This table contains 11 crystals of space group P3m1 that contain nitrogen. Their volume per atom and formation energy were computed in VASP with r2SCAN+rVV10. The mean atomic mass in the table is not a result of the calculations but follows from the formula.

```
crystal      volume per atom (Å³)  mean atomic mass (u)  formation energy (eV/atom)
Ga2BSbN2                   13.923                    50                       -0.10
Al2GaB3N6                   8.192                    20                       -0.51
Ga3B3SbN5                  10.600                    36                       -0.46
Al3B3As2N4                 11.273                    27                       -0.60
Al3B3P2N4                  10.562                    19                       -0.70
ZrTiNbN3                   10.813                    46                       -1.72
GaBPN                      13.187                    31                       -0.36
GaB3As2N2                  13.399                    35                        0.40
In2Sb3As4N3                20.833                    78                        0.40
GaB5SbN5                   10.057                    26                       -0.17
YScAlN3                    11.364                    34                       -1.80
```

Of all entries, In2Sb3As4N3 has the largest volume per atom, at 20.833 Å³, while Al2GaB3N6 has the smallest, at 8.192 Å³. Where the mean atomic mass is higher, the volume per atom is mostly larger too.

An exception is found in Ga3B3SbN5 and GaBPN: the mean atomic mass of Ga3B3SbN5 is higher (36 u against 31 u), yet its volume per atom is smaller (10.600 Å³ against 13.187 Å³). A deviation of the same kind is observed for ZrTiNbN3 relative to GaB3As2N2. The mean atomic mass of ZrTiNbN3 is higher, at 46 u against 35 u, but a smaller volume per atom is obtained for it (10.813 Å³ against 13.399 Å³). The mean volume per atom is 15.168 Å³ for the 3 crystals that contain arsenic and 11.087 Å³ for all others.